## Minimum direct gaps for a set of crystals that contain indium

The minimum direct gaps in the following table were computed in VASP 6.6.1 with vdW-DF-cx, for 6 crystals that contain indium. The crystal structures were relaxed beforehand with a different method, r2SCAN. The mean atomic mass column does not come from the calculations but from the chemical formula.

| crystal | mean atomic mass (u) | minimum direct gap (eV) |
|---|---|---|
| GaIn3Cd2O8 (R-3m) | 55 | 1.085 |
| Zn2GaIn3O8 (R-3m) | 48 | 1.506 |
| InP (wurtzite) | 73 | 0.566 |
| In4TeSe2S (Cm) | 97 | 0.549 |
| Mg2GaIn3O8 (R-3m) | 42 | 2.082 |
| InAlN2 (C2/m) | 42 | 1.733 |

The smallest minimum direct gap belongs to In4TeSe2S, at 0.549 eV. The largest belongs to Mg2GaIn3O8, at 2.082 eV. The minimum direct gap and the mean atomic mass mostly move in opposite directions here: when the minimum direct gap is larger, the mean atomic mass tends to be lower. The 3 crystals that contain oxygen have a mean minimum direct gap of 1.558 eV, the others one of 0.949 eV.